Molybdenum vacancies and their outward shift of the neighbours, maximum shift of a host atom and defect formation energy

The table below lists 15 molybdenum vacancies with their outward shift of the neighbours, maximum shift of a host atom and defect formation energy. All values were calculated with MACE-MPA-0 in MACE.

```
crystal	crystal structure	defect	mean outward shift of neighbours (Å)	max. shift of a host atom (Å)	defect formation energy (eV)
Mo3PC2	R32	Mo vacancy, cell of 23 atoms	-0.02	0.3	2.727
CrMo3N4	P-3m1	Mo vacancy (site 1 of 2), cell of 31 atoms	0.02	0.2	1.125
MoSiN2	P3m1	Mo vacancy, cell of 35 atoms	0.07	0.2	1.710
Mo4Se7S	–	Mo vacancy (next to 6 Se), sheet, cell of 35 atoms	-0.15	0.2	3.795
Nb2Mo2CN3	P3m1	Mo vacancy (next to 6 N), cell of 31 atoms	0.06	0.2	2.053
WMoN2	P3m1	Mo vacancy (site 1 of 2), cell of 31 atoms	0.02	0.2	0.845
AlW3Mo2N6	Cm	Mo vacancy (site 2 of 2), cell of 35 atoms	0.00	0.1	0.411
MoN	P6_3mc	Mo vacancy (site 1 of 2), cell of 31 atoms	-0.01	0.1	0.967
NbWMo	P3m1	Mo vacancy, cell of 26 atoms	-0.02	0.1	3.471
WMo3N4	P-6m2	Mo vacancy (site 2 of 2), cell of 31 atoms	0.01	0.1	0.442
GaMo3	Pm-3n	Mo vacancy, cell of 31 atoms	-0.02	0.1	2.160
NbMo	Cmmm	Mo vacancy, −1.5% biaxial strain in the (100) plane, cell of 31 atoms	-0.01	0.1	2.849
RuMo	WC type	Mo vacancy, +1.6% biaxial strain in the (0001) plane, cell of 35 atoms	-0.03	0.0	2.003
WMoSi4	P4/mmm	Mo vacancy, cell of 23 atoms	-0.03	0.0	3.583
WMo	Cmme	Mo vacancy, −1.6% biaxial strain in the (001) plane, cell of 35 atoms	-0.02	0.0	2.899
```

If you compare pairs of crystals, the one with the larger outward shift of the neighbours mostly has the lower defect formation energy. Not every pair follows this. For the Mo vacancy in MoSiN2 the outward shift of the neighbours is 0.07 Å and the defect formation energy is 1.710 eV. For the Mo vacancy in AlW3Mo2N6 they are 0.00 Å and 0.411 eV. So the larger outward shift of the neighbours here comes with the higher defect formation energy. Another exception is the Mo vacancy in Nb2Mo2CN3: it has a larger outward shift of the neighbours than the Mo vacancy in MoN (0.06 Å versus -0.01 Å), but its defect formation energy is higher (2.053 eV versus 0.967 eV). Averaged over the 7 crystals that contain nitrogen, the defect formation energy is 1.079 eV, compared with 2.936 eV for the rest. These are neutral defects. Atoms removed or added are exchanged with the pure elements, and the energies refer to that.